I calculated the effective hole mass, effective electron mass and minimum direct gap of 8 crystals that contain sulfur with RPBE, using SIESTA 5.4.2, and the values are collected below. Before these calculations, the structures were relaxed with PBE. The mean atomic mass is taken from the formula and is not an output of the calculations.

| crystal | structure | hole mass (mₑ) | electron mass (mₑ) | mean atomic mass (u) | minimum direct gap (eV) |
|---|---|---|---|---|---|
| Zr2HfGeS8 | Pmm2 | 0.51 | 0.4 | 57.5 | 0.304 |
| Cd2HgSeS2 | P3m1 | 0.16 | 0.1 | 94.8 | 0.455 |
| Cd5Se4S | R3m | 0.22 | 0.1 | 91.0 | 0.808 |
| Na2In2S3 | C2/m | 0.66 | 0.3 | 53.1 | 1.543 |
| Li4SnS3O | Cmc2_1 | 0.99 | 0.5 | 28.7 | 1.796 |
| Li4TiS3O | Cmc2_1 | 1.08 | 2.9 | 20.9 | 1.940 |
| Mg2ZnCdS4 | P3m1 | 0.63 | 0.2 | 44.3 | 2.219 |
| Li4ZrS3O | Cmc2_1 | 1.24 | 1.9 | 25.7 | 2.666 |

In general, where the minimum direct gap is larger, the mean atomic mass tends to be lower. Cd2HgSeS2 and Zr2HfGeS8 go against this. Cd2HgSeS2 has the larger minimum direct gap of the two (0.455 eV against 0.304 eV), but its mean atomic mass of 94.8 u is higher than the 57.5 u of Zr2HfGeS8. For the 3 crystals that contain oxygen, the minimum direct gap averages 2.134 eV, while the others average 1.066 eV. Whether every crystal here can be made is not something these calculations show. Some of them exist only on paper.